This table lists the band gaps of 11 crystals that contain oxygen. The values were calculated with RPBE in SIESTA. The atomic positions and cells were relaxed with PBEsol beforehand. The calculations did not produce the mean atomic mass. It was worked out from the formula.

```
crystal                mean atomic mass (u)  band gap (eV)
AlGaO3 (R32)                          28.94          4.152
HfO2 (P2_1/c)                         70.16          4.114
La2O3 (P-3m1)                         65.16          3.971
Hf4SiGeSn2O16 (P-4m2)                 54.50          3.411
HfTiO4 (I4_1/a)                       48.39          3.241
HfTiO4 (P-4m2)                        48.39          2.408
Sr2TaAlO6 (P4/mmm)                    47.92          1.101
Zr3SnO8 (Pm-3m)                       43.36          0.495
Hf2TiNbO8 (P2)                        52.15          0.000
InCu3O2 (R-3m)                        56.24          0.000
KLaTiNbO6 (F-43m)                     41.48          0.000
```

Knowing the band gap of a crystal in this table does not help much to guess its mean atomic mass. In band gap, AlGaO3 and HfO2 are very close, at 4.152 eV and 4.114 eV. In mean atomic mass, they are far apart, at 28.94 u and 70.16 u.

With RPBE, calculated band gaps usually come out smaller than measured values.